# Calculated minimum direct gap, effective electron mass and effective hole mass for crystals that contain magnesium

The numbers below are calculated, not measured. They give minimum direct gap, effective electron mass and effective hole mass for 7 crystals that contain magnesium, from LDA runs in FLEUR. I didn't relax the structures with the method used here. They had been relaxed with r2SCAN beforehand. The mean atomic mass follows from the formula alone. The calculations don't give it. One caveat: some of these crystals exist only on paper. Whether all of them can be made is not shown by these calculations.

```
crystal            mean atomic mass (u)  minimum direct gap (eV)  electron mass (mₑ)  hole mass (mₑ)
CaMgBiF (P4/nmm)                  73.09                      0.8               0.240            0.37
MgHgS2 (R3m)                      72.25                      0.6               0.091            0.24
Mg4ZnHgO6 (P-3m1)                 38.27                      1.2               0.411            1.14
MgCl2 (rutile)                    31.74                      4.3               0.354            1.42
Mg4ZnSnO6 (P-3m1)                 31.44                      1.1               0.754            1.57
Mg4ZnCdO6 (P-3m1)                 30.92                      2.2               0.374            1.23
Mg3P2 (P-3m1)                     26.97                      1.7               0.334            0.30
```

Of all these crystals, Mg4ZnSnO6 has the largest effective hole mass and MgHgS2 the smallest. The values are 1.57 mₑ and 0.24 mₑ. There is a rough trend. A larger effective hole mass mostly comes with a larger effective electron mass. Mg4ZnHgO6 and MgCl2 are a counterexample. With 1.42 mₑ against 1.14 mₑ, MgCl2 has the larger effective hole mass. But its effective electron mass is smaller: 0.354 mₑ, against 0.411 mₑ for Mg4ZnHgO6. I split the table. The 3 crystals that contain oxygen average 1.31 mₑ in effective hole mass. The remaining ones average 0.58 mₑ.